Computed elastic constant C12 and entropy at 298 K of crystals of the CsCl type

We report the elastic constant C12 and entropy at 298 K of 11 crystals of the CsCl type. All values were obtained from PBEsol calculations performed with VASP.

| crystal | C12 (GPa) | entropy at 298 K (J/(K·mol of atoms)) |
|---|---|---|
| BeNi | 160.51 | 18 |
| BeCu | 100.44 | 22 |
| GaCo | 178.33 | 29 |
| ScNi | 86.07 | 35 |
| ZrZn | 100.84 | 36 |
| ScPd | 101.56 | 40 |
| ScCd | 66.14 | 40 |
| CaPd | 55.01 | 42 |
| LuPd | 87.86 | 47 |
| LaTl | 50.41 | 55 |
| CsBr | 8.14 | 57 |

A higher entropy at 298 K is, for the most part, accompanied by a lower elastic constant C12. A counterexample is given by ScPd and ScNi. With an entropy at 298 K of 40 J/(K·mol of atoms), ScPd exceeds ScNi (35 J/(K·mol of atoms)) in this respect, but its elastic constant C12, 101.56 GPa, is higher than the 86.07 GPa found for ScNi. The elastic constant C12 ranges from 8.14 GPa for CsBr to 178.33 GPa for GaCo.